# Crystals with the zinc-blende structure compared by volume per atom and density

Given: the volume per atom and density of 10 crystals with the zinc-blende structure, as calculated with HSE06 in VASP.

| crystal | volume per atom (Å³) | density (g/cm³) |
|---|---|---|
| BeS | 14.265 | 2.390 |
| MgTe | 33.675 | 3.745 |
| SrO | 21.840 | 3.939 |
| AlSb | 29.373 | 4.205 |
| BeSe | 17.008 | 4.295 |
| CdS | 25.549 | 4.695 |
| InP | 25.671 | 4.715 |
| GaAs | 22.856 | 5.254 |
| InN | 15.488 | 6.906 |
| HgSe | 29.588 | 7.845 |

At 33.675 Å³, the volume per atom of MgTe is the largest. At 14.265 Å³, that of BeS is the smallest. Here the density does not follow the volume per atom in any clear pattern. For any crystal, density equals mean atomic mass over volume per atom. In u and Å³ this ratio, times 1.6605, is in g/cm³. Compare AlSb (volume per atom 29.373 Å³, density 4.205 g/cm³) with HgSe (volume per atom 29.588 Å³, density 7.845 g/cm³): close in volume per atom, clearly apart in density.